## Computed Poisson's ratio, lattice parameter a, density of states near the Fermi level and elastic constant C12 of crystals with the fcc structure

Calculated Poisson's ratio, lattice parameter a, density of states near the Fermi level and elastic constant C12 for 10 crystals with the fcc structure are given in the table. The calculations used r2SCAN as implemented in GPAW 26.7.0.

```
crystal  Poisson's ratio   a (Å)  DOS within 0.2 eV of the Fermi level (states/eV per atom)  C12 (GPa)
Ti                  0.34  4.1077                                                       1.55     101.90
Au                  0.44  4.1445                                                       0.27     146.62
Ru                  0.25  3.7916                                                       1.05     239.12
Co                  0.29  3.5225                                                       0.66     175.87
Mn                  0.29  3.4777                                                       1.28     234.64
Rh                  0.26  3.8218                                                       1.28     194.83
Ag                  0.37  4.1107                                                       0.26      93.24
Zr                  0.33  4.5319                                                       1.42      78.30
Hf                  0.30  4.4865                                                       1.35      85.81
Cu                  0.34  3.5889                                                       0.28     143.38
```

As a rule, though not without exceptions, a larger lattice parameter a goes together with a lower elastic constant C12 in this table. An exception is Au: its lattice parameter a (4.1445 Å) is larger than that of Ti (4.1077 Å), yet its elastic constant C12 (146.62 GPa) is higher than that of Ti (101.90 GPa). The largest lattice parameter a in the table belongs to Zr (4.5319 Å), and the smallest to Mn (3.4777 Å).